## Crystals that contain titanium compared by maximum zone-centre phonon frequency without LO shift, density and mean nearest-neighbour distance

Each row of the table belongs to one of 19 crystals that contain titanium and shows its maximum zone-centre phonon frequency without LO shift, density and mean nearest-neighbour distance, as UPET calculates them with PET-MAD-S 1.6. Some of these crystals exist only on paper, and calculations like these cannot show whether all of them can be made.

```
crystal       structure  max. phonon at Γ, no LO shift (cm⁻¹)  density (g/cm³)  mean nearest-neighbour distance (Å)
TiTaIr4           F-43m                                 301.3             17.3                                 2.71
HfTi2TaN4         I-4m2                                 559.3             10.2                                 2.15
TiNb5W2C4            Pm                                 647.8              9.5                                 2.15
HfTiC              Cmmm                                 608.4              9.1                                 2.17
TiAlWC            P-6m2                                 643.0              8.4                                 2.28
TiMoBi2O8            C2                                 821.7              7.3                                 1.91
TiMoN2             Pnnm                                 541.3              7.2                                 2.15
TiGa3            I4/mmm                                 265.5              6.9                                 2.67
Zr2TiN3            C2/m                                 538.2              6.7                                 2.21
Zr3Hf2Ti3Si8       Pmm2                                 379.5              6.1                                 2.64
Ti3TaSi4           Pmmm                                 408.0              6.1                                 2.59
Ti2WMoO8             Cm                                 831.4              5.7                                 1.86
Ti3Al2RuN2         P3m1                                 596.3              5.2                                 2.22
TiSiN2             R-3m                                 779.9              5.0                                 1.98
Ti4CN2            I-4m2                                 642.1              5.0                                 2.08
TiSiN2           P4/nmm                                 795.3              4.9                                 1.88
TiGeO3             P4mm                                 832.7              4.4                                 1.90
TiVSi2             R-3m                                 424.0              4.2                                 2.46
TiZnH6             R-3m                                1320.1              3.9                                 1.59
```

The mean nearest-neighbour distance and the maximum zone-centre phonon frequency without LO shift tend to move in opposite directions: a larger mean nearest-neighbour distance usually comes with a lower maximum zone-centre phonon frequency without LO shift. TiAlWC runs against this tendency: its mean nearest-neighbour distance is larger than that of TiMoN2 (2.28 Å against 2.15 Å), yet its maximum zone-centre phonon frequency without LO shift is higher (643.0 cm⁻¹ against 541.3 cm⁻¹). The lowest maximum zone-centre phonon frequency without LO shift belongs to TiGa3 (265.5 cm⁻¹), the highest maximum zone-centre phonon frequency without LO shift to TiZnH6 (1320.1 cm⁻¹). The 3 crystals that contain tantalum have a mean maximum zone-centre phonon frequency without LO shift of 422.9 cm⁻¹, the others a mean of 666.7 cm⁻¹.